Calculated work function and surface energy of films with (110) faces that contain carbon

The following table gives calculated values for 10 films with (110) faces that contain carbon. The work function and surface energy were computed with PBEsol, and all runs were performed with Quantum ESPRESSO 7.5.

```
crystal	crystal structure	film	work function (eV)	surface energy (J/m²)
ZrHf2CN2(110)	I4mm	9.1 Å	2.620	1.72
Hf5C2N3(110)	I4/mmm	4.5 Å	2.844	1.94
HfTi2CN2(110)	I4/mmm	6.6 Å	3.067	1.43
Ti4CN3(110)	P4/mmm	8.5 Å	3.191	1.56
Hf4NbC5(110)	I4/mmm	4.6 Å	3.221	2.05
TiC(110)	zinc blende	5.0 Å	3.531	2.10
Ta2VC3(110)	I4/mmm	8.7 Å	3.815	1.71
NbC(110)	rock salt	9.4 Å	3.913	3.34
TaC(110)	zinc blende	5.1 Å	4.088	2.39
ZrAlC2(110)	P4/mmm	9.1 Å	4.212	1.26
```

The largest work function in the table belongs to ZrAlC2(110) (4.212 eV), the smallest to ZrHf2CN2(110) (2.620 eV). For these crystals, work function and surface energy appear to vary independently of each other. Averaged over the 4 crystals that contain nitrogen, the work function is 2.930 eV. For the remaining crystals the mean is 3.797 eV.